The table contains 9 films that contain oxygen. For each crystal it shows the electron affinity and minimum direct gap, calculated with r2SCAN in GPAW 26.7.0.

| crystal | crystal structure | film | electron affinity (eV) | minimum direct gap (eV) |
|---|---|---|---|---|
| TiGeO4(100) | P-42_1m | 9.1 Å | 5.718 | 2.529 |
| GeO2(101) | rutile | 9.7 Å | 5.526 | 2.212 |
| Ag2O(111) | Pn-3m | 11.1 Å | 4.506 | 0.567 |
| SiO2(010) | Cc | 13.1 Å | 4.205 | 2.423 |
| Ta2O5(010) | Pmmn | 6.5 Å | 3.494 | 3.453 |
| BaTeO3(001) | P2_1/m | 13.5 Å | 2.297 | 3.177 |
| RbBrO3(11-20) | R3m | 9.2 Å | 2.229 | 4.690 |
| MgO(001) | – | 8 Å, Mg at the surface | 1.187 | 4.271 |
| K2HBrO(100) | P2_1/m | 19.0 Å | 0.649 | 4.077 |

Crystals with a larger minimum direct gap mostly have a smaller electron affinity. This is a tendency, not a strict rule. The tendency does not hold for TiGeO4(100) and Ag2O(111). For TiGeO4(100), the minimum direct gap is 2.529 eV and the electron affinity is 5.718 eV. For Ag2O(111), they are 0.567 eV and 4.506 eV. So TiGeO4(100) has the larger minimum direct gap but the larger electron affinity. Among these crystals, the electron affinity ranges from 0.649 eV for K2HBrO(100) to 5.718 eV for TiGeO4(100).